This table gives the minimum direct gaps of 8 crystals that contain barium as calculated with SCAN in GPAW 26.7.0. The geometries come from a prior relaxation with PBEsol, a method other than the one used for the properties. Unlike the other columns, the mean atomic mass needs no calculation. It is fixed by the chemical formula.

| crystal | mean atomic mass (u) | minimum direct gap (eV) |
|---|---|---|
| BaSrHf2O6 (R3m) | 67.79 | 4.2 |
| BaZr2PbO6 (Pmm2) | 62.30 | 4.0 |
| Ba2ZrTiO6 (P4/mmm) | 50.97 | 2.5 |
| BaHf2PbO6 (Pmm2) | 79.75 | 4.1 |
| BaTi2PbO6 (Pmm2) | 53.63 | 2.6 |
| BaZr2PbO6 (Amm2) | 62.30 | 4.2 |
| BaS3 (P-42_1m) | 58.38 | 1.8 |
| BaTi2PbO6 (Amm2) | 53.63 | 2.9 |

In most pairs of crystals, the one with the larger minimum direct gap also has the higher mean atomic mass. Compare BaTi2PbO6 (Pmm2) with BaS3: although BaTi2PbO6 (Pmm2) has the larger minimum direct gap, 2.6 eV as opposed to 1.8 eV, its mean atomic mass (53.63 u) is lower than that of BaS3 (58.38 u).